Computed formation energy and mean nearest-neighbour distance for crystals of two elements

For 16 crystals of two elements, the formation energy and mean nearest-neighbour distance were calculated with PET-OMat-S+D3(BJ) in UPET. The results are given in the following table. Unlike the other columns, the mean atomic mass derives from the chemical formula alone.

| crystal | structure | formation energy (eV/atom) | mean nearest-neighbour distance (Å) | mean atomic mass (u) |
|---|---|---|---|---|
| LaCl3 | P6_3/m | -2.761 | 2.939 | 61.3 |
| ZrCl4 | P2/c | -2.111 | 2.394 | 46.6 |
| AlCl3 | R-3 | -1.826 | 2.329 | 33.3 |
| ScN | WC type | -1.602 | 2.266 | 29.5 |
| BiCl3 | P-3 | -1.254 | 2.729 | 78.8 |
| FeS2 | Pnnm | -0.754 | 2.210 | 40.0 |
| TaP2 | C2/m | -0.706 | 2.434 | 81.0 |
| CrI2 | Cmc2_1 | -0.605 | 2.731 | 101.9 |
| InTe | P6_3/mmc | -0.286 | 2.822 | 121.2 |
| HgS | Pnma | -0.195 | 2.390 | 116.3 |
| SiSe2 | P6_222 | -0.111 | 2.307 | 62.0 |
| InSb | wurtzite | -0.029 | 2.835 | 118.3 |
| As2Te3 | C2/m | -0.022 | 2.738 | 106.5 |
| P2Se3 | R-3m | 0.030 | 2.548 | 59.8 |
| SiC | P6_3/mmc | 0.306 | 1.778 | 20.0 |
| SnC | P6_3/mmc | 1.307 | 2.061 | 65.4 |

As a rule, though not without exceptions, the crystals with the higher mean atomic mass are also those with the larger mean nearest-neighbour distance. One exception is HgS, compared with LaCl3. Although the mean atomic mass of HgS is higher (116.3 u against 61.3 u), its mean nearest-neighbour distance (2.390 Å) is smaller than that of LaCl3 (2.939 Å). The results for SnC and ZrCl4 do not follow the tendency either. SnC shows the higher mean atomic mass of the two (65.4 u compared with 46.6 u), whereas its mean nearest-neighbour distance, at 2.061 Å, is smaller than the value of 2.394 Å obtained for ZrCl4. The mean nearest-neighbour distance ranges from 1.778 Å for SiC to 2.939 Å for LaCl3.